Listed below are the band gap, shear modulus and volume per atom of 12 crystals of two elements, as calculated with revPBE+D3(BJ) using GPAW.

| crystal | structure | band gap (eV) | shear modulus (GPa) | volume per atom (Å³) |
|---|---|---|---|---|
| InAs | rock salt | 0.000 | 32.1 | 22.3 |
| LaHg | CsCl type | 0.000 | 17.4 | 28.6 |
| GaH3 | Fd-3m | 0.532 | 29.1 | 12.6 |
| ZnO | zinc blende | 0.712 | 35.5 | 12.1 |
| InP | wurtzite | 0.859 | 30.4 | 25.2 |
| BP | wurtzite | 0.905 | 172.1 | 11.3 |
| GaP | wurtzite | 1.470 | 49.4 | 20.4 |
| ZnSe | zinc blende | 1.496 | 26.7 | 22.3 |
| ZnTe | zinc blende | 1.499 | 22.7 | 27.6 |
| AlP | wurtzite | 1.982 | 44.6 | 20.0 |
| ZnS | zinc blende | 2.338 | 31.7 | 19.2 |
| AlH3 | Fd-3m | 3.377 | 33.2 | 11.2 |

The shear modulus ranges from 17.4 GPa for LaHg to 172.1 GPa for BP. In general, a larger volume per atom is accompanied by a lower shear modulus.

One deviation from the trend is found when InAs is compared with GaH3: with a larger volume per atom (22.3 Å³ against 12.6 Å³), InAs nevertheless has a shear modulus that is higher (32.1 GPa against 29.1 GPa). GaP and AlH3 constitute a further exception. The volume per atom of GaP (20.4 Å³) is larger than that of AlH3 (11.2 Å³), but its shear modulus (49.4 GPa) is higher than that of AlH3 (33.2 GPa). Although the volumes per atom of BP and AlH3 are almost equal, at 11.3 Å³ and 11.2 Å³, their shear moduli are clearly different, at 172.1 GPa and 33.2 GPa. The mean shear modulus amounts to 74.1 GPa for the 4 crystals that contain phosphorus and to 28.6 GPa for all other crystals in the table.